### Gap between filled and empty levels and maximum atomic spin moment across point defects in crystals that contain oxygen

The table below lists gap between filled and empty levels and maximum atomic spin moment for 9 point defects in crystals that contain oxygen. All values were calculated with PW91 in GPAW 26.7.0. The crystal structures had been relaxed beforehand with PBE, a different method from the one used here.

| crystal | crystal structure | defect | gap between filled and empty levels (eV) | max. spin moment of an atom (μB) |
|---|---|---|---|---|
| HfGeO4 | P6_3mc | Bi-doped, cell of 36 atoms | 0.46 | 0.15 |
| ScGa2InO6 | R3 | Cd-doped, cell of 40 atoms | 0.00 | 0.07 |
| Al3GaO6 | R3 | Hg-doped, cell of 40 atoms | 0.00 | 0.16 |
| Y2TaNbO8 | C2 | Hf-doped, cell of 24 atoms | 0.10 | 0.63 |
| RbBe2BO3F2 | R32 | Be vacancy, cell of 35 atoms | 0.06 | 0.23 |
| ZrHf3O8 | Pmm2 | Hf vacancy (site 1 of 2), cell of 23 atoms | 0.11 | 0.59 |
| BeO | wurtzite | Be vacancy, +2.4% biaxial strain in the (0001) plane, cell of 35 atoms | 0.00 | 0.24 |
| Al2GaInO6 | R3 | Ga vacancy, cell of 39 atoms | 0.00 | 0.27 |
| TiSnPb2O6 | I4mm | 16.7% F | 0.27 | 0.23 |

The mean gap between filled and empty levels is 0.00 eV for the 3 crystals that contain gallium. It is 0.17 eV for all others. Knowing the gap between filled and empty levels of a crystal here tells you little about its maximum atomic spin moment.